Distance to the site's neighbours and change in volume per atom of point defects in crystals that contain copper

Below are distance to the site's neighbours and change in volume per atom for 9 point defects in crystals that contain copper. They come from calculations with r2SCAN, carried out in the unnamed plane-wave code.

| crystal | crystal structure | defect | mean distance to neighbours (Å) | change in volume (%) |
|---|---|---|---|---|
| SrCu2O3 | Cmmm | Li-doped, cell of 36 atoms | 1.980 | −0.4 |
| InCuO2 | R-3m | S-doped, cell of 28 atoms | 2.015 | 3.7 |
| CaCu2O3 | Pmmn | Au-doped, cell of 48 atoms | 2.064 | 1.4 |
| CuPd | CsCl type | Ni-doped, cell of 32 atoms | 2.510 | −0.9 |
| ZnCu2GeS4 | I-42m | Cd-doped, cell of 40 atoms | 2.524 | 1.4 |
| Cu2Sb | P4/nmm | 25% Pb | 2.811 | 1.3 |
| Cu5AgSn2 | Pmm2 | 25% Cd | 2.814 | −1.1 |
| Al6CuRh | P4/mmm | Sn-doped, cell of 32 atoms | 2.870 | 1.4 |
| Cu2HgSiTe4 | I-42m | In-doped, cell of 32 atoms | 2.898 | 1.0 |

In this table I see no clear relation between change in volume per atom and distance to the site's neighbours. Taking the 3 crystals that contain oxygen separately, their mean distance to the site's neighbours comes to 2.020 Å, while the others average 2.738 Å.